Crystals that contain indium compared by density of states near the Fermi level, density and formation energy

Below are the density of states near the Fermi level, density and formation energy of 15 crystals that contain indium. They come from PBEsol calculations in VASP. Unlike the other columns, the mean atomic mass needs no calculation. The formula gives it.

```json
[
  {"crystal": "GaInBSb3", "structure": "P3m1", "mean atomic mass (u)": 93.44, "DOS within 0.2 eV of the Fermi level (states/eV per atom)": 0.1, "density (g/cm³)": 5.796, "formation energy (eV/atom)": 0.27},
  {"crystal": "In4Au", "structure": "I4_1/a", "mean atomic mass (u)": 131.25, "DOS within 0.2 eV of the Fermi level (states/eV per atom)": 0.4, "density (g/cm³)": 9.070, "formation energy (eV/atom)": -0.11},
  {"crystal": "GaIn2Te2Se", "structure": "P3m1", "mean atomic mass (u)": 105.59, "DOS within 0.2 eV of the Fermi level (states/eV per atom)": 0.4, "density (g/cm³)": 6.700, "formation energy (eV/atom)": -0.30},
  {"crystal": "LaIn2Pd", "structure": "Cmmm", "mean atomic mass (u)": 118.74, "DOS within 0.2 eV of the Fermi level (states/eV per atom)": 0.6, "density (g/cm³)": 8.184, "formation energy (eV/atom)": -0.63},
  {"crystal": "In2Ni2Cu", "structure": "P3m1", "mean atomic mass (u)": 82.11, "DOS within 0.2 eV of the Fermi level (states/eV per atom)": 0.6, "density (g/cm³)": 8.732, "formation energy (eV/atom)": -0.07},
  {"crystal": "KIn2TlC2", "structure": "P-6m2", "mean atomic mass (u)": 82.86, "DOS within 0.2 eV of the Fermi level (states/eV per atom)": 0.2, "density (g/cm³)": 6.489, "formation energy (eV/atom)": 0.85},
  {"crystal": "InBSbAs", "structure": "R3m", "mean atomic mass (u)": 80.58, "DOS within 0.2 eV of the Fermi level (states/eV per atom)": 0.4, "density (g/cm³)": 6.443, "formation energy (eV/atom)": 0.14},
  {"crystal": "In3BP4", "structure": "Pmmm", "mean atomic mass (u)": 59.90, "DOS within 0.2 eV of the Fermi level (states/eV per atom)": 0.5, "density (g/cm³)": 5.261, "formation energy (eV/atom)": 0.44},
  {"crystal": "Li4InAgGe2", "structure": "R-3m", "mean atomic mass (u)": 49.46, "DOS within 0.2 eV of the Fermi level (states/eV per atom)": 0.3, "density (g/cm³)": 5.273, "formation energy (eV/atom)": -0.26},
  {"crystal": "In2GeO2", "structure": "C2/c", "mean atomic mass (u)": 66.85, "DOS within 0.2 eV of the Fermi level (states/eV per atom)": 0.2, "density (g/cm³)": 5.888, "formation energy (eV/atom)": -0.74},
  {"crystal": "GaIn3", "structure": "Cmmm", "mean atomic mass (u)": 103.55, "DOS within 0.2 eV of the Fermi level (states/eV per atom)": 0.4, "density (g/cm³)": 7.264, "formation energy (eV/atom)": 0.02},
  {"crystal": "In2CuAuSn4", "structure": "P-3m1", "mean atomic mass (u)": 120.62, "DOS within 0.2 eV of the Fermi level (states/eV per atom)": 0.4, "density (g/cm³)": 8.208, "formation energy (eV/atom)": -0.05},
  {"crystal": "InPt5As", "structure": "P4/mmm", "mean atomic mass (u)": 166.45, "DOS within 0.2 eV of the Fermi level (states/eV per atom)": 0.2, "density (g/cm³)": 17.087, "formation energy (eV/atom)": -0.35},
  {"crystal": "V5In", "structure": "Cmmm", "mean atomic mass (u)": 61.59, "DOS within 0.2 eV of the Fermi level (states/eV per atom)": 0.8, "density (g/cm³)": 7.220, "formation energy (eV/atom)": 0.05},
  {"crystal": "LaIn2Fe", "structure": "Cmmm", "mean atomic mass (u)": 106.10, "DOS within 0.2 eV of the Fermi level (states/eV per atom)": 1.1, "density (g/cm³)": 7.387, "formation energy (eV/atom)": -0.20}
]
```

Density and mean atomic mass mostly rise together. A higher density usually comes with a higher mean atomic mass. An exception is V5In. Its density of 7.220 g/cm³ is higher than the 5.796 g/cm³ of GaInBSb3. Its mean atomic mass of 61.59 u is lower than the 93.44 u of GaInBSb3. Although the atoms of GaInBSb3 are heavier on average, GaInBSb3 has the lower density. Its atoms occupy more space, 26.77 Å³ against 14.16 Å³ for V5In. This fully explains the difference. Another exception involves In2Ni2Cu and GaIn2Te2Se. In2Ni2Cu has the higher density, with 8.732 g/cm³ compared with 6.700 g/cm³ for GaIn2Te2Se. Even so, its mean atomic mass of 82.11 u is lower than the 105.59 u of GaIn2Te2Se. The volume per atom of GaIn2Te2Se is 26.17 Å³, compared with 15.62 Å³ for In2Ni2Cu. This outweighs the heavier atoms of GaIn2Te2Se, so GaIn2Te2Se is the less dense of the two. The density ranges from 5.261 g/cm³ for In3BP4 to 17.087 g/cm³ for InPt5As.